## Calculated volume per atom and formation energy of crystals of four elements

The table lists the volume per atom and formation energy of 11 crystals of four elements, calculated with PBEsol in VASP. The mean atomic mass is fixed by the formula and does not depend on the calculations.

```
crystal      structure  volume per atom (Å³)  formation energy (eV/atom)  mean atomic mass (u)
In3CuAu2Sn6       P3m1                  24.5                       -0.04                   126
AlGa2In2Sb5         P1                  31.0                       -0.10                   100
Sc2TaNbAg4        Pmm2                  17.7                        0.11                    99
Ni3PdPt2Si2         Pm                  12.5                       -0.53                    91
Co6Pt2SiGe3       P3m1                  12.1                       -0.25                    82
WMoSi2Ge2         C2/m                  14.1                       -0.31                    80
Rb4PdPtC4        P-3m1                  25.8                        0.02                    69
In2CuAgS4         Ama2                  22.3                       -0.42                    66
Hf2TiSiO8           Pm                  10.8                       -3.20                    47
Al5InAs2N4          Cm                  14.6                       -0.59                    38
Sc4In2BN7         I4mm                  11.2                       -0.90                    37
```

Crystals with a higher formation energy tend to have a larger volume per atom. A deviation: Sc2TaNbAg4 has formation energy 0.11 eV/atom and volume per atom 17.7 Å³, while AlGa2In2Sb5 has formation energy -0.10 eV/atom and volume per atom 31.0 Å³. Although the formation energy of Sc2TaNbAg4 is higher, its volume per atom is smaller. AlGa2In2Sb5 has the largest volume per atom in the table, 31.0 Å³. The smallest is that of Hf2TiSiO8, 10.8 Å³. Within the table, the 4 crystals that contain silicon show a mean volume per atom of 12.4 Å³, compared with 21.0 Å³ for those that do not.